We calculated the lattice parameter c, band gap, volume per atom and effective electron mass of 6 crystals of space group C2. The method was vdW-DF-cx. The program was SIESTA. The results are collected in the table below.

| crystal | c (Å) | band gap (eV) | volume per atom (Å³) | electron mass (mₑ) |
|---|---|---|---|---|
| GeC2O6 | 4.90 | 3.9 | 8.98 | 0.768 |
| Li4ZrTiO6 | 5.21 | 2.9 | 9.42 | 0.997 |
| LaYAg2W4O16 | 7.28 | 2.7 | 13.16 | 1.231 |
| BiSbBr6 | 6.84 | 2.3 | 35.10 | 0.632 |
| Cd4P6ICl | 7.45 | 1.1 | 22.56 | 0.308 |
| Ba3CaPd2O6 | 5.49 | 0.4 | 16.33 | 0.762 |

There is a tendency in the table. Crystals with a larger band gap generally show a smaller volume per atom. It holds for most crystals, but not necessarily for all. The trend has exceptions, and BiSbBr6 and Ba3CaPd2O6 are one example. BiSbBr6 has a larger band gap than Ba3CaPd2O6 (2.3 eV versus 0.4 eV). Still, the volume per atom of BiSbBr6 is larger (35.10 Å³ versus 16.33 Å³).